# Values of band gaps for crystals with the cubic perovskite structure

Calculated band gaps are given here for 15 crystals with the cubic perovskite structure. The method is HSE06, and the program is PySCF. The structures used here come from an earlier relaxation with PBEsol. Unlike the other columns, the mean atomic mass follows directly from the formula.

| crystal | mean atomic mass (u) | band gap (eV) |
|---|---|---|
| SrHfSe3 | 100.6 | 0.75 |
| CsSnBr3 | 98.3 | 1.10 |
| SnPbO3 | 74.8 | 2.69 |
| SrHfS3 | 72.5 | 1.37 |
| SrHfO3 | 62.8 | 5.34 |
| KPbF3 | 60.7 | 3.58 |
| LiPbF3 | 54.2 | 5.19 |
| CaHfO3 | 53.3 | 5.40 |
| BaTiO3 | 46.6 | 3.03 |
| LaScO3 | 46.4 | 4.04 |
| SrZrO3 | 45.4 | 4.78 |
| KCdF3 | 41.7 | 4.51 |
| BaLiF3 | 40.3 | 8.71 |
| SrTiO3 | 36.7 | 3.20 |
| CaLiF3 | 20.8 | 9.33 |

In most pairs of crystals, the one with the higher mean atomic mass has the smaller band gap. The tendency fails for SrHfO3 and SrTiO3. The mean atomic mass is 62.8 u for SrHfO3 and 36.7 u for SrTiO3. The band gap is 5.34 eV for SrHfO3 and 3.20 eV for SrTiO3, so that of SrHfO3 is larger.